# Minimum optical phonon frequency, density of states near the Fermi level and maximum zone-centre phonon frequency without LO shift of elemental crystals

What follows is a table of minimum optical phonon frequency, density of states near the Fermi level and maximum zone-centre phonon frequency without LO shift for 11 elemental crystals, computed with PBEsol in SIESTA 5.4.2.

```
crystal  structure  min. optical phonon at Γ (cm⁻¹)  DOS within 0.2 eV of the Fermi level (states/eV per atom)  max. phonon at Γ, no LO shift (cm⁻¹)
Ni             hcp                           165.32                                                      1.966                                   301
Cu        P6_3/mmc                            80.62                                                      0.303                                   269
Zn             hcp                           104.92                                                      0.170                                   253
Ti          P6/mmm                           133.90                                                      0.939                                   226
Ge        I4_1/amd                            80.17                                                      0.390                                   194
Ag            R-3m                            61.69                                                      0.269                                   160
Zr          P6/mmm                            68.13                                                      0.955                                   152
Au            R-3m                            35.89                                                      0.284                                   132
Sn             hcp                            26.83                                                      0.505                                   110
Bi            R-3m                            65.31                                                      0.106                                    96
In            R-3m                            14.08                                                      0.508                                    95
```

As a rough guide, the crystals whose minimum optical phonon frequency is higher are mostly also the ones whose maximum zone-centre phonon frequency without LO shift is higher. Compare Ti with Cu: the minimum optical phonon frequency is 133.90 cm⁻¹ for Ti and 80.62 cm⁻¹ for Cu, so Ti has the higher minimum optical phonon frequency. Even so, its maximum zone-centre phonon frequency without LO shift of 226 cm⁻¹ is lower than the 269 cm⁻¹ of Cu.